The table below lists the bulk modulus and transverse speed of sound of 10 crystals of space group P-3m1, all calculated with rigid-ion Morse in LAMMPS 22 Jul 2025.

| crystal | bulk modulus (GPa) | transverse speed of sound (km/s) |
|---|---|---|
| BaSrO2 | 63.2 | 2.3 |
| Mg3ZnGe2O8 | 107.5 | 2.9 |
| Mg2GeO4 | 108.2 | 3.5 |
| Ca2MgO3 | 130.5 | 4.3 |
| BaSr2Sn3O9 | 154.6 | 3.7 |
| Ba2CaSn3O9 | 155.0 | 3.7 |
| Ba2CaTi3O9 | 166.3 | 4.1 |
| Ba3Zr2SnO9 | 169.9 | 3.9 |
| BaSr2Zr3O9 | 181.1 | 4.3 |
| Zr2GeO6 | 289.9 | 4.3 |

The bulk modulus runs from 63.2 GPa for BaSrO2 up to 289.9 GPa for Zr2GeO6. Crystals with a higher transverse speed of sound mostly have a higher bulk modulus as well, though not in every case. Compare Ca2MgO3 and Ba3Zr2SnO9: Ca2MgO3 has a transverse speed of sound of 4.3 km/s and Ba3Zr2SnO9 one of 3.9 km/s, so Ca2MgO3 has the higher transverse speed of sound. Its bulk modulus is lower, though: 130.5 GPa for Ca2MgO3, 169.9 GPa for Ba3Zr2SnO9. For the 3 crystals that contain zirconium, the bulk modulus averages 213.6 GPa. The others average 126.5 GPa.